Listed here are 9 crystals of three elements with their mean nearest-neighbour distance, density of states near the Fermi level and density. I obtained every value from r2SCAN+D3(BJ) calculations run in GPAW.

| crystal | mean nearest-neighbour distance (Å) | DOS within 0.2 eV of the Fermi level (states/eV per atom) | density (g/cm³) |
|---|---|---|---|
| TaPt2Te6 (C2/m) | 2.71 | 0.45 | 9.3 |
| GaIn2S4 (P3m1) | 2.44 | 0.41 | 4.3 |
| Zn2PF (P-6m2) | 2.33 | 0.05 | 4.6 |
| GaIn2Te4 (P3m1) | 2.76 | 0.48 | 5.7 |
| Ba3MgO (Pm-3m) | 3.03 | 0.90 | 4.3 |
| TaMoS4 (P-6m2) | 2.43 | 0.39 | 6.0 |
| GaIn2Se4 (P3m1) | 2.56 | 0.43 | 5.4 |
| GeTeSe (P3m1) | 2.65 | 0.49 | 6.1 |
| ReWS4 (Cm) | 2.38 | 0.44 | 7.8 |

As a rule, a higher density of states near the Fermi level goes with a larger mean nearest-neighbour distance in this table, with some exceptions. ReWS4 and GaIn2S4 go against this: ReWS4 has the higher density of states near the Fermi level of the two (0.44 states/eV per atom against 0.41 states/eV per atom), yet its mean nearest-neighbour distance is smaller (2.38 Å against 2.44 Å).